**Crystals that contain zinc, calculated bulk modulus and transverse speed of sound**

For 8 crystals that contain zinc, the bulk modulus and transverse speed of sound were calculated with HSEsol. The calculations were run in the unnamed code, and the results are collected in the table. The mean atomic mass is not a calculated result but follows from the formula. It should be kept in mind that some of these crystals exist only on paper. Calculations of this kind do not establish whether they can be made.

| crystal | bulk modulus (GPa) | mean atomic mass (u) | transverse speed of sound (km/s) |
|---|---|---|---|
| ZnGaCuS3 (Cm) | 84.8 | 49.14 | 2.9 |
| ZnGa2CdCu2S6 (P1) | 80.6 | 53.06 | 2.7 |
| HfZn3Al3 (R-3m) | 89.0 | 65.08 | 3.1 |
| MgZnGe2As4 (I-4) | 68.3 | 66.83 | 2.7 |
| Y3ZnN (Pm-3m) | 90.0 | 69.22 | 3.6 |
| HfZn3Al2Ga (C2/m) | 89.5 | 71.19 | 2.9 |
| HfZn3AlGa2 (C2/m) | 89.8 | 77.29 | 2.8 |
| HfZn3Ga3 (R-3m) | 89.7 | 83.40 | 2.6 |

A tendency can be seen for the bulk modulus to be higher in crystals whose mean atomic mass is higher. MgZnGe2As4 and ZnGaCuS3 go against this. Although the mean atomic mass of MgZnGe2As4 (66.83 u) is higher than that of ZnGaCuS3 (49.14 u), a lower bulk modulus is obtained for MgZnGe2As4: 68.3 GPa against 84.8 GPa.

Likewise, HfZn3Ga3 is found to have a higher mean atomic mass than Y3ZnN (83.40 u and 69.22 u, respectively), yet a bulk modulus that is lower (89.7 GPa and 90.0 GPa). The highest bulk modulus in the table is found for Y3ZnN (90.0 GPa), the lowest for MgZnGe2As4 (68.3 GPa).